The table lists the ionisation energy, electron affinity, surface energy and minimum direct gap of 13 films that contain magnesium, all calculated with r2SCAN in the unnamed code.

```
crystal            crystal structure    film  ionisation energy (eV)  electron affinity (eV)  surface energy (J/m²)  minimum direct gap (eV)
MgZnO2(010)                   Pmc2_1  22.4 Å                    5.17                     3.0                   1.43                    2.138
Mg2Zn2CdTe5(010)                Imm2   6.7 Å                    5.62                     3.4                   0.35                    2.303
MgZn3Cd2O6(10-10)               P31m   5.1 Å                    5.82                     4.0                   1.02                    1.795
Sr2MgSb2(100)                 Cmc2_1   7.1 Å                    3.81                     3.2                   0.83                    0.569
Mg2ZnSi3N6(010)                   Cm   9.2 Å                    4.86                     3.1                   1.16                    1.784
Mg2ZnSe2S(100)                Cmc2_1  12.3 Å                    6.34                     3.1                   0.54                    3.253
MgZnSeS(11-20)                  P3m1  10.1 Å                    6.28                     3.2                   0.40                    3.081
NaMgF3(001)                     Pnma  10.7 Å                    8.40                     1.6                   0.79                    6.855
MgAlInO4(11-20)                  R3m   6.6 Å                    6.06                     3.6                   1.37                    2.528
MgGeO3(10-11)                    R-3   4.1 Å                    5.60                     2.1                   1.33                    3.751
Ba2MgAs2(100)                 Cmc2_1   9.1 Å                    3.29                     2.5                   0.81                    0.832
Mg2C(111)               antifluorite  18.8 Å                    3.02                     1.9                   0.97                    1.141
MgZn4O5(110)                  I4/mmm   8.5 Å                    5.08                     3.4                   0.89                    2.007
```

The minimum direct gap is largest for NaMgF3(001) and smallest for Sr2MgSb2(100): 6.855 eV against 0.569 eV. On the whole, the crystals with the higher ionisation energy also have the larger minimum direct gap. Compare MgAlInO4(11-20) and MgGeO3(10-11). The ionisation energy of MgAlInO4(11-20) is higher, 6.06 eV against 5.60 eV, but its minimum direct gap is smaller: 2.528 eV against 3.751 eV.